Calculated change in volume per atom and distance to the site's neighbours of point defects in crystals that contain zirconium

Below are change in volume per atom and distance to the site's neighbours of 8 point defects in crystals that contain zirconium, all computed with PET-MAD-S 1.6 in UPET 0.3.1.

```
crystal	crystal structure	defect	change in volume (%)	mean distance to neighbours (Å)
ZrWCO	R3m	Ti-doped, cell of 28 atoms	-2.468	2.17
Zr2Hf2TiN5	R-3m	25% Ta	-1.305	2.21
Zr2TiN3	P-3m1	25% Hf	-0.688	2.24
LiZrSiP	P4/nmm	Cd-doped, cell of 32 atoms	1.527	2.60
Zr2Ti3N5	R-3m	Bi-doped, cell of 40 atoms	1.870	2.38
ZrN	rock salt	12.5% B	2.442	2.31
ZrHfN2	P-3m1	Bi-doped, cell of 32 atoms	2.679	2.43
Zr4HfTiN6	Cm	8.33% Se	6.154	2.51
```

Distance to the site's neighbours ranges from 2.17 Å for Ti-doped ZrWCO to 2.60 Å for Cd-doped LiZrSiP. A larger distance to the site's neighbours tends to go with a larger change in volume per atom. Compare Cd-doped LiZrSiP with ZrN with 12.5% B. With 2.60 Å, Cd-doped LiZrSiP has the larger distance to the site's neighbours (against 2.31 Å), yet its change in volume per atom of 1.527 % is smaller than the 2.442 % of ZrN with 12.5% B.